Computed lattice parameter c, minimum optical phonon frequency and maximum zone-centre phonon frequency without LO shift for crystals of space group I-4m2 that contain gold

This table holds lattice parameter c, minimum optical phonon frequency and maximum zone-centre phonon frequency without LO shift for 6 crystals of space group I-4m2 that contain gold. The calculations used SevenNet-0 as implemented in SevenNet. The mean atomic mass was not computed. It is taken from each formula.

```
crystal,c (Å),min. optical phonon at Γ (cm⁻¹),mean atomic mass (u),"max. phonon at Γ, no LO shift (cm⁻¹)"
InAgAu2,8.6424,48.0,154.16,116
InAu2Pd,8.1527,60.9,153.79,119
InNiAu2,8.0018,64.6,141.86,136
SrMnAuAs2,12.7466,-40.2,97.87,153
CsLiAu2Cl6,10.9914,-188.0,74.65,332
Au2PdPbO4,11.2991,-219.7,96.44,449
```

- The lattice parameter c is largest for SrMnAuAs2, with 12.7466 Å, and smallest for InNiAu2, with 8.0018 Å.
- Where the lattice parameter c is larger, the minimum optical phonon frequency is usually lower.
- The trend fails for SrMnAuAs2 and CsLiAu2Cl6. SrMnAuAs2 has the larger lattice parameter c of the two, 12.7466 Å against 10.9914 Å. Still, its minimum optical phonon frequency is higher, at -40.2 cm⁻¹ against -188.0 cm⁻¹.
- Of the crystals, 3 contain indium. Their mean lattice parameter c is 8.2656 Å, against 11.6790 Å for the others.

A minus sign in the frequency column marks an imaginary frequency. Such a frequency means that this form of the structure is not stable.